# Calculated values: mean nearest-neighbour distance, density, minimum optical phonon frequency and maximum zone-centre phonon frequency without LO shift of crystals of space group P3m1 that contain tin

Here are mean nearest-neighbour distance, density, minimum optical phonon frequency and maximum zone-centre phonon frequency without LO shift of 20 crystals of space group P3m1 that contain tin. Every number comes from a SevenNet-0 calculation in SevenNet.

\begin{tabular}{lrrrr}
\hline
crystal & mean nearest-neighbour distance (Å) & density (g/cm³) & min. optical phonon at Γ (cm⁻¹) & max. phonon at Γ, no LO shift (cm⁻¹) \\
\hline
SiSn2CO8 & 1.5683 & 2.703 & -164.39 & 1171 \\
Si3SnC2 & 1.9858 & 4.033 & 77.39 & 823 \\
Si3Ge2Sn & 2.4579 & 4.098 & 56.03 & 406 \\
Mg4GeSnO8 & 1.9265 & 4.119 & 72.75 & 709 \\
Si2GeSn & 2.4678 & 4.195 & 72.33 & 344 \\
Si3GeSn2 & 2.4949 & 4.256 & 28.54 & 399 \\
Li6In5Sn & 2.9798 & 4.859 & 14.66 & 249 \\
SiGeSn2 & 2.5443 & 4.878 & 46.87 & 307 \\
KTlSnF6 & 2.2047 & 5.033 & -41.30 & 518 \\
ZrHfSnS6 & 2.6727 & 5.080 & 46.71 & 279 \\
Ge2Sn4Te5Se & 2.9699 & 6.008 & 14.93 & 162 \\
GeSn6C5 & 2.2508 & 6.471 & 36.90 & 682 \\
SnPb2SeS2 & 2.9917 & 6.842 & -37.46 & 217 \\
TlAuSnF6 & 2.1556 & 7.069 & -109.04 & 526 \\
ZnInNiSn & 2.5874 & 7.632 & 95.90 & 236 \\
CuAgSn2 & 2.8014 & 7.874 & 26.61 & 128 \\
Co3NiSiSn & 2.3738 & 8.632 & 105.10 & 295 \\
InAuPdSn & 2.7700 & 10.141 & 53.97 & 148 \\
In2Au3SnBi3 & 2.9399 & 10.420 & 20.27 & 105 \\
Ag2AuSn & 2.8922 & 10.871 & 34.41 & 143 \\
\hline
\end{tabular}

Mean nearest-neighbour distance ranges from 1.5683 Å for SiSn2CO8 to 2.9917 Å for SnPb2SeS2. In most cases, the crystal with the higher maximum zone-centre phonon frequency without LO shift has the smaller mean nearest-neighbour distance. The tendency breaks for Li6In5Sn and CuAgSn2. Although the maximum zone-centre phonon frequency without LO shift of Li6In5Sn (249 cm⁻¹) is higher than that of CuAgSn2 (128 cm⁻¹), the mean nearest-neighbour distance of Li6In5Sn (2.9798 Å) is larger than that of CuAgSn2 (2.8014 Å).

Negative entries in the phonon table are imaginary frequencies, printed with a minus sign by convention. They mean the structure is not stable in this form. Whether every crystal listed can be made is not something these calculations tell you. Some are known only as calculated structures.